## Elastic constant C33, Debye temperature and mean nearest-neighbour distance of crystals of three elements

This brief covers 6 crystals of three elements. For each, it gives elastic constant C33, Debye temperature and mean nearest-neighbour distance. The values come from PBEsol calculations run in Quantum ESPRESSO 7.5.

| crystal | structure | C33 (GPa) | elastic Debye temperature (K) | mean nearest-neighbour distance (Å) |
|---|---|---|---|---|
| Al3GaSb4 | P-4m2 | 81.08 | 275 | 2.6581 |
| AlInAs2 | P-4m2 | 90.12 | 294 | 2.5099 |
| TlCu2S2 | I4/mmm | 68.87 | 219 | 2.5052 |
| Al2CoCu | P4/mmm | 221.52 | 495 | 2.4739 |
| ZrHfO4 | I4_1/a | 329.92 | 457 | 2.0703 |
| BPO4 | I-4 | 160.10 | 690 | 1.4791 |

The Debye temperature and the mean nearest-neighbour distance tend to move in opposite directions. Crystals with a higher Debye temperature mostly have a smaller mean nearest-neighbour distance. The trend fails for Al3GaSb4 and TlCu2S2. By Debye temperature, Al3GaSb4 is ahead: 275 K against 219 K. By mean nearest-neighbour distance, the result is larger for Al3GaSb4: 2.6581 Å against 2.5052 Å. The largest mean nearest-neighbour distance belongs to Al3GaSb4, at 2.6581 Å. The smallest belongs to BPO4, at 1.4791 Å.